## Films that contain platinum compared by minimum direct gap and mean nearest-neighbour distance

Take 9 films that contain platinum. Their minimum direct gap and mean nearest-neighbour distance were worked out with PBE in Quantum ESPRESSO 7.5, and that is what the table shows.

```
crystal            crystal structure    film  minimum direct gap (eV)  mean nearest-neighbour distance (Å)
Pt3Ge2(100)                     Cmcm   3.5 Å                      0.2                                 2.40
Na2PtO2(010)                    Immm   4.6 Å                      0.2                                 2.14
Cs2PtI3Cl3(11-20)                R3m  12.1 Å                      1.2                                 2.76
TiPtSi(110)             half-Heusler  10.4 Å                      0.1                                 2.49
K2PtCl6(111)                   Fm-3m   5.8 Å                      2.1                                 2.55
Zr2NiPtSn2(11-20)                R3m   4.4 Å                      0.3                                 2.55
PdPtS2(100)                     P2/m   9.2 Å                      0.4                                 2.30
PtTeSe(11-20)                  P-3m1   3.9 Å                      0.6                                 2.50
K2PtBr6(111)                   Fm-3m   6.1 Å                      1.6                                 2.71
```

The mean nearest-neighbour distance and the minimum direct gap go the same way on the whole, in that the larger the one, the larger the other, as a rule rather than without fail. Compare Cs2PtI3Cl3(11-20) with K2PtCl6(111). The mean nearest-neighbour distance is larger for Cs2PtI3Cl3(11-20) (2.76 Å against 2.55 Å), but the minimum direct gap of Cs2PtI3Cl3(11-20) is smaller (1.2 eV against 2.1 eV). K2PtCl6(111) comes out with the largest minimum direct gap in the table, 2.1 eV, while TiPtSi(110) has the smallest, 0.1 eV.